Calculated maximum atomic spin moment, surface energy and density of states near the Fermi level of films with (001) faces

Using VASP 6.6.1 with LDA, the maximum atomic spin moment, surface energy and density of states near the Fermi level were calculated for 6 films with (001) faces, and the results are collected below.

```
crystal	crystal structure	film	max. spin moment of an atom (μB)	surface energy (J/m²)	DOS within 0.2 eV of the Fermi level (states/eV per atom)
GdN(001)	rock salt	9.8 Å	6.799	1.10	0.032
MnGe(001)	P2_13	6.9 Å	2.537	1.93	0.715
MnSe(001)	rock salt	12.8 Å	3.811	0.48	0.749
MnSi(001)	P2_13	6.7 Å	2.390	2.77	0.793
Co3Cu2(001)	Immm	12.1 Å	1.635	3.29	1.264
Fe(001)	bcc	13.8 Å	2.495	3.43	1.299
```

Of all entries, the maximum atomic spin moment is largest for GdN(001), at 6.799 μB, and smallest for Co3Cu2(001), at 1.635 μB. Crystals with a larger maximum atomic spin moment tend to have a lower surface energy. The tendency does not hold for GdN(001) and MnSe(001). Although GdN(001) has a larger maximum atomic spin moment (6.799 μB, against 3.811 μB for MnSe(001)), its surface energy of 1.10 J/m² is higher than the 0.48 J/m² of MnSe(001). With maximum atomic spin moment values of 2.537 μB and 2.495 μB, MnGe(001) and Fe(001) are close in this respect. Their surface energy, however, is 1.93 J/m² and 3.43 J/m² respectively.